# Maximum shift of a host atom, density of states near the Fermi level, defect formation energy and outward shift of the neighbours for a set of point defects in crystals that contain sulfur

The table lists maximum shift of a host atom, density of states near the Fermi level, defect formation energy and outward shift of the neighbours for 11 point defects in crystals that contain sulfur. All values were calculated with r2SCAN in the unnamed code.

\begin{tabular}{lrrrrrr}
\hline
crystal & crystal structure & defect & max. shift of a host atom (Å) & DOS within 0.4 eV of the Fermi level (states/eV per atom) & defect formation energy (eV) & mean outward shift of neighbours (Å) \\
\hline
Cd2SeS & P4/mmm & S vacancy, cell of 31 atoms & 0.161 & 0.12 & 2.466 & 0.2 \\
Cu3AsS4 & P-43m & S vacancy, cell of 31 atoms & 0.596 & 0.33 & 0.967 & 0.4 \\
NbPS & Immm & S-on-Nb antisite, cell of 30 atoms & 0.207 & 0.33 & 4.684 & 0.1 \\
NbW2S6 & – & S-on-W antisite (site 1 of 2), sheet, cell of 27 atoms & 0.154 & 0.36 & 5.157 & 0.1 \\
SnSb2Te2S2 & R-3m & Te vacancy, cell of 27 atoms & 0.708 & 0.36 & -0.279 & -0.1 \\
Ti3SeS5 & – & S vacancy (site 2 of 5), sheet, cell of 26 atoms & 0.346 & 0.37 & 2.196 & 0.3 \\
TaWMoS6 & – & S vacancy (next to 1 Mo and 2 Ta), sheet, cell of 26 atoms & 0.085 & 0.37 & 3.283 & 0.0 \\
Cu6SeS5 & P3m1 & Cu vacancy (site 1 of 6), cell of 35 atoms & 0.116 & 0.37 & 0.543 & -0.1 \\
In2Co3S2 & R-3m & In-on-Co antisite, cell of 28 atoms & 0.527 & 0.44 & 1.474 & 0.5 \\
Ni3S4 & Fd-3m & S vacancy, cell of 27 atoms & 0.437 & 0.51 & 0.616 & 0.2 \\
NbS2 & – & Nb-on-S antisite, sheet, cell of 36 atoms & 0.180 & 0.57 & 6.309 & 0.1 \\
\hline
\end{tabular}

Across these crystals, knowing the maximum shift of a host atom says little about the density of states near the Fermi level. Density of states near the Fermi level ranges from 0.12 states/eV per atom for the S vacancy in Cd2SeS up to 0.57 states/eV per atom for the Nb-on-S antisite in NbS2. The 3 crystals that contain selenium have a mean density of states near the Fermi level of 0.29 states/eV per atom, the others one of 0.41 states/eV per atom.

The energies assume neutral defects and atoms exchanged with the pure elements.